Crystals of three elements: computed Poisson's ratio, volume per atom and elastic constant C44

For 17 crystals of three elements, the Poisson's ratio, volume per atom and elastic constant C44 given here come from PET-OMAD-S calculations run in UPET. Unlike the other columns, the mean atomic mass follows directly from the formula.

| crystal | mean atomic mass (u) | Poisson's ratio | volume per atom (Å³) | C44 (GPa) |
|---|---|---|---|---|
| KYTe2 (R-3m) | 95.80 | 0.24 | 34.17 | 19.92 |
| KMgBi (P4/nmm) | 90.79 | 0.24 | 32.91 | 9.80 |
| In6As5P (P3m1) | 91.21 | 0.29 | 27.78 | 22.78 |
| Ga2InP3 (I-4m2) | 57.86 | 0.28 | 21.80 | 47.59 |
| CaCd2P2 (P-3m1) | 65.37 | 0.26 | 21.65 | 31.41 |
| InNiBi (half-Heusler) | 127.50 | 0.33 | 21.26 | 22.22 |
| MgHfAs2 (R-3m) | 88.16 | 0.28 | 20.12 | 43.49 |
| GaInPt (half-Heusler) | 126.54 | 0.40 | 19.61 | 22.30 |
| Pd2TeSe (P-6m2) | 104.85 | 0.44 | 19.54 | 9.58 |
| GaBAs2 (P-4m2) | 57.59 | 0.24 | 17.80 | 69.64 |
| TiAl4Cu (P4/nmm) | 36.56 | 0.35 | 17.73 | 50.54 |
| HfCu4S4 (I-42m) | 62.32 | 0.32 | 17.64 | 33.38 |
| Lu2ScZn9 (P-3m1) | 81.94 | 0.31 | 17.14 | 31.42 |
| Y3GaN4 (P-4m2) | 49.06 | 0.39 | 16.00 | 45.83 |
| AlCuRu (I4mm) | 63.87 | 0.36 | 12.76 | 108.08 |
| Ga3AlN4 (P3m1) | 36.52 | 0.26 | 11.16 | 89.41 |
| Sc4AlN5 (R-3m) | 27.68 | 0.20 | 10.56 | 144.79 |

The elastic constant C44 ranges from 9.58 GPa for Pd2TeSe to 144.79 GPa for Sc4AlN5. In general, the elastic constant C44 is lower where the mean atomic mass is higher. The tendency does not hold for AlCuRu and Y3GaN4. With a higher mean atomic mass (63.87 u against 49.06 u), AlCuRu still has a higher elastic constant C44 (108.08 GPa against 45.83 GPa). For the 4 crystals that contain aluminium, the mean elastic constant C44 comes to 98.20 GPa, while the other crystals give 31.49 GPa.